# Films with (11-20) faces and their calculated minimum direct gap, electron affinity and ionisation energy

Each row is one of 19 films with (11-20) faces, and the columns give the minimum direct gap, electron affinity and ionisation energy. The numbers are calculated, using revPBE as implemented in GPAW. These calculations use structures that were relaxed with a different method, PBE.

| crystal | crystal structure | film | minimum direct gap (eV) | electron affinity (eV) | ionisation energy (eV) |
|---|---|---|---|---|---|
| CaClF(11-20) | P6_3/mmc | 7.8 Å | 5.4 | 1.54 | 6.942 |
| KNaCl2(11-20) | R-3m | 8.5 Å | 4.4 | 1.52 | 5.909 |
| BN(11-20) | wurtzite | 7.7 Å | 4.3 | 2.47 | 6.496 |
| BeTe(11-20) | wurtzite | 14.0 Å | 3.5 | 1.93 | 5.310 |
| Zn3CdSe2S2(11-20) | P3m1 | 6.0 Å | 2.2 | 3.66 | 5.846 |
| ZnCdSeS(11-20) | P3m1 | 6.2 Å | 2.1 | 3.79 | 5.896 |
| AlInAsP(11-20) | R3m | 4.1 Å | 2.0 | 3.50 | 5.498 |
| CdS(11-20) | wurtzite | 8.4 Å | 2.0 | 4.16 | 6.114 |
| AlGaSbP(11-20) | P3m1 | 4.1 Å | 1.8 | 3.71 | 5.364 |
| AlInSbP(11-20) | R3m | 4.3 Å | 1.7 | 3.59 | 5.279 |
| GaInP2(11-20) | P3m1 | 6.1 Å | 1.5 | 4.27 | 5.457 |
| AlIn2As3(11-20) | P3m1 | 8.5 Å | 1.1 | 3.87 | 4.999 |
| AlGaAsN(11-20) | R3m | 7.1 Å | 0.9 | 3.84 | 4.673 |
| Hg2TeSe(11-20) | P3m1 | 9.1 Å | 0.8 | 4.42 | 5.245 |
| InBP2(11-20) | R3m | 7.4 Å | 0.8 | 4.28 | 4.897 |
| NaBiSeS(11-20) | R3m | 6.2 Å | 0.8 | 3.80 | 4.582 |
| In2SbAs(11-20) | R3m | 9.1 Å | 0.7 | 3.93 | 4.653 |
| GaInAsN(11-20) | P3m1 | 7.4 Å | 0.6 | 4.17 | 4.507 |
| Zr2Rh2BiSb(11-20) | R3m | 9.0 Å | 0.2 | 3.62 | 3.859 |

The minimum direct gap is largest for CaClF(11-20) (5.4 eV) and smallest for Zr2Rh2BiSb(11-20) (0.2 eV). If you sort by ionisation energy, the minimum direct gap tends to climb along with it. It is a tendency, not a strict rule. One pair that breaks the pattern is CdS(11-20) and BeTe(11-20). The ionisation energy of CdS(11-20) is 6.114 eV and that of BeTe(11-20) is 5.310 eV, yet the minimum direct gap of CdS(11-20), 2.0 eV, is smaller than the 3.5 eV of BeTe(11-20).